Crystals that contain selenium compared by band gaps

Here we turn to 19 crystals that contain selenium. Their band gaps, as calculated with mTASK in VASP, are listed in the table that follows. The starting point for these calculations was a set of structures already relaxed with r2SCAN. The column for the mean atomic mass requires no calculation, as it is given by the formula of each crystal.

```
crystal       structure  mean atomic mass (u)  band gap (eV)
Ga2TeSeS             Cc                  75.6            3.1
SrBi2Se6          P-31m                 108.8            0.0
LiTa2AgSe6           R3                  95.1            1.1
MgSe          rock salt                  51.6            4.4
MgZnSe2             R3m                  61.9            3.5
Pb5SeS4            C2/m                 124.3            1.6
IrSnSe           P2_1/c                 130.0            0.6
Zn5HgSe2S4         P3m1                  67.8            2.2
Au2Pd10SeS       I4/mmm                 112.1            0.0
Mg5SeS4            C2/m                  32.9            5.0
In2SeS2            Imm2                  74.5            1.8
Al2SeS2            Imm2                  39.4            2.8
GaCu2AgSe4        I-42m                  77.6            0.0
IrSbSe            P2_13                 131.0            1.7
Pb2Se3S            R-3m                 113.9            0.2
Mg4SeO3           Pm-3m                  28.0            6.0
CdCu2SnSe2S2       Fmm2                  72.5            0.6
MgZn5Se2S4         P3m1                  53.1            3.6
Ba2CdSe2F2        P-4m2                  83.3            3.5
```

The table suggests that the mean atomic mass generally runs against the band gap: crystals whose band gap is larger mostly have a mean atomic mass that is lower. The tendency does not hold for IrSbSe and GaCu2AgSe4. With a larger band gap (1.7 eV against 0.0 eV), IrSbSe still has a higher mean atomic mass (131.0 u against 77.6 u). We see the same kind of departure in Ba2CdSe2F2 and CdCu2SnSe2S2. Of the two, Ba2CdSe2F2 has the larger band gap, with 3.5 eV against 0.6 eV for CdCu2SnSe2S2, and yet the mean atomic mass of Ba2CdSe2F2, 83.3 u, is higher than that of CdCu2SnSe2S2, 72.5 u. Splitting the table into the 5 crystals that contain magnesium and those that do not, we find mean values of the band gap of 4.5 eV and 1.4 eV respectively.